**Calculated elastic constant C33, elastic constant C11 and minimum optical phonon frequency for crystals that contain mercury**

Below are the elastic constant C33, elastic constant C11 and minimum optical phonon frequency of 13 crystals that contain mercury, each calculated with PET-MAD-S 1.6 using UPET 0.3.1.

| crystal | C33 (GPa) | C11 (GPa) | min. optical phonon at Γ (cm⁻¹) |
|---|---|---|---|
| BaHgTe2 (R-3m) | 52.77 | 36 | 45.28 |
| Ca4Li2CdHg (R-3m) | 56.01 | 52 | 48.48 |
| HgPb2SeS2 (P3m1) | 81.21 | 54 | 41.80 |
| CaHgH3 (R3c) | 45.61 | 63 | -369.17 |
| MgHgTeSe (R3m) | 68.42 | 65 | 37.94 |
| Hg5TeSe4 (I-4m2) | 51.26 | 67 | 21.66 |
| Mg2Cd2HgSe5 (P3m1) | 75.94 | 71 | 14.83 |
| Cd4HgSe5 (I-4m2) | 58.18 | 72 | 22.19 |
| ZnHg4Se5 (I-4m2) | 65.14 | 73 | 18.95 |
| Cd3Hg5S8 (P3m1) | 83.86 | 75 | 13.19 |
| HgPbSe2 (P4/mmm) | 94.97 | 84 | 29.38 |
| HgGeN2 (P3m1) | 338.62 | 169 | 56.36 |
| Zr4HgGeC2 (P-6m2) | 188.62 | 225 | 58.54 |

The highest elastic constant C11 in the table belongs to Zr4HgGeC2, at 225 GPa, and the lowest to BaHgTe2, at 36 GPa. On the whole, the elastic constant C11 follows the elastic constant C33: a higher elastic constant C33 mostly comes with a higher elastic constant C11. HgPb2SeS2 and Cd4HgSe5 do not fit the tendency. With 81.21 GPa against 58.18 GPa, HgPb2SeS2 has the higher elastic constant C33, while its elastic constant C11 of 54 GPa is lower than the 72 GPa of Cd4HgSe5.

In the phonon table, a negative frequency marks an imaginary mode. Where one appears, the structure is not stable in this form.